Crystals that contain ruthenium: volume per atom, density and net spin moment per atom

The table below gives volume per atom, density and net spin moment per atom for 12 crystals that contain ruthenium, calculated with PBEsol using VASP 6.6.1. The mean atomic mass in the table is not a result of the calculations. It follows directly from the formula.

```
crystal,structure,volume per atom (Å³),mean atomic mass (u),density (g/cm³),net moment per atom (μB)
Ca2RuO4,Cmce,12.192,35.0,4.77,0.166
Sr2NbRuO6,P4/mcc,12.399,46.5,6.23,0.061
Gd3RuO7,Cmcm,12.835,62.3,8.05,2.182
Ca2RuPbO6,P4/mmm,13.356,48.4,6.02,0.229
Ca2LaRuO6,C2/m,13.673,41.6,5.05,0.299
PdRuSi,P-62m,13.713,78.5,9.51,0.079
Sr2RuBiO6,C2/m,14.141,58.1,6.83,0.297
Co2Ag3Ru,P2/m,14.160,90.4,10.60,0.650
MnRuAs,P-62m,14.245,77.0,8.97,1.324
RuPbSO3,Amm2,14.525,64.7,7.40,0.191
Y2Fe3Ru3Si4,P2/m,14.671,63.4,7.18,0.340
CeCoRu,Imma,15.752,100.0,10.55,0.212
```

Of the crystals listed, Co2Ag3Ru has the highest density (10.60 g/cm³) and Ca2RuO4 the lowest (4.77 g/cm³). Across the table, a higher density tends to go with a higher mean atomic mass. Sr2NbRuO6 and Ca2RuPbO6 go against this tendency. Sr2NbRuO6 has the higher density of the two (6.23 g/cm³ against 6.02 g/cm³), yet its mean atomic mass (46.5 u) is lower than that of Ca2RuPbO6 (48.4 u). With a volume per atom of 13.356 Å³ against 12.399 Å³, Ca2RuPbO6 is less dense than Sr2NbRuO6 even though its atoms are heavier on average. The 3 crystals that contain calcium have a mean density of 5.28 g/cm³. The others have a mean of 8.37 g/cm³.